Using Stillinger-Weber in LAMMPS 22 Jul 2025, transverse speed of sound and bulk modulus were calculated for 7 crystals of space group R3m, and the table gives the results. The column of mean atomic mass follows from the formula alone.

```
crystal,transverse speed of sound (km/s),bulk modulus (GPa),mean atomic mass (u)
Hg4Te3Se,1.4,44.4,158
HgZnTe2,1.6,48.0,130
Hg2SeS,1.6,59.5,128
ZnHgSe2,1.8,58.9,106
Zn3CdHgS5,2.5,83.6,67
Zn4CdSeS4,2.7,80.9,58
ZnS,2.3,79.9,49
```

- The bulk modulus is highest for Zn3CdHgS5 (83.6 GPa) and lowest for Hg4Te3Se (44.4 GPa).
- In most cases, the transverse speed of sound is higher where the bulk modulus is higher.
- Compare Hg2SeS with ZnHgSe2: Hg2SeS has the higher bulk modulus, 59.5 GPa against 58.9 GPa, and still its transverse speed of sound (1.6 km/s) is lower than that of ZnHgSe2 (1.8 km/s).
- Taking the 4 crystals that contain sulfur as one group, their mean bulk modulus is 76.0 GPa, against 50.4 GPa for the rest.